Films with (001) faces that contain selenium: density of states near the Fermi level, surface energy and work function

The table below lists the density of states near the Fermi level, surface energy and work function of 7 films with (001) faces that contain selenium, calculated with PBE in GPAW 26.7.0.

```
crystal,crystal structure,film,DOS within 0.2 eV of the Fermi level (states/eV per atom),surface energy (J/m²),work function (eV)
CuSe2(001),Pnnm,9.5 Å,0.59,0.33,5.1
CdSe(001),rock salt,8.6 Å,0.19,0.24,5.1
Co3Se4(001),C2/m,5.4 Å,0.87,0.70,5.0
PdSe2(001),Pa-3,6.2 Å,0.24,0.17,5.1
NiAsSe(001),P2_13,5.9 Å,0.80,0.50,4.8
RhSe2(001),Pa-3,12.2 Å,0.43,0.36,4.7
ScSe(001),rock salt,10.9 Å,0.65,0.29,3.3
```

Among these crystals, CdSe(001) has the lowest density of states near the Fermi level (0.19 states/eV per atom) and Co3Se4(001) the highest (0.87 states/eV per atom). Where the density of states near the Fermi level is higher, the surface energy is usually higher too. One pair that goes against it is ScSe(001) (density of states near the Fermi level 0.65 states/eV per atom, surface energy 0.29 J/m²) and RhSe2(001) (density of states near the Fermi level 0.43 states/eV per atom, surface energy 0.36 J/m²). ScSe(001) has the higher density of states near the Fermi level, yet its surface energy is lower.